Crystals of space group I-4 that contain oxygen, with calculated minimum direct gap, density and lattice parameter c

The table lists minimum direct gap, density and lattice parameter c for 9 crystals of space group I-4 that contain oxygen. All values were calculated with WC in SIESTA 5.4.2.

```
crystal    minimum direct gap (eV)  density (g/cm³)    c (Å)
Hf2SiGeO8                    4.434              8.1  10.4317
Zr2HfTiO8                    3.430              6.8  10.3874
Zr2TiGeO8                    3.372              5.6  10.4740
Zr2SiGeO8                    4.039              5.6  10.5138
Zr2TiSiO8                    3.374              5.2  10.4288
K2BaGeO4                     3.025              3.7   8.8818
LiGeBO4                      4.731              3.6   6.8909
LiAlGeO4                     4.118              3.3   8.1546
LiGePO4                      3.077              3.1   7.1988
```

There is a tendency here. Crystals with a larger lattice parameter c usually have a higher density. Zr2SiGeO8 goes against this: its lattice parameter c is larger than that of Hf2SiGeO8 (10.5138 Å against 10.4317 Å), yet its density is lower (5.6 g/cm³ against 8.1 g/cm³). The lattice parameter c is almost equal for Hf2SiGeO8 (10.4317 Å) and Zr2TiSiO8 (10.4288 Å). The density is not: 8.1 g/cm³ against 5.2 g/cm³.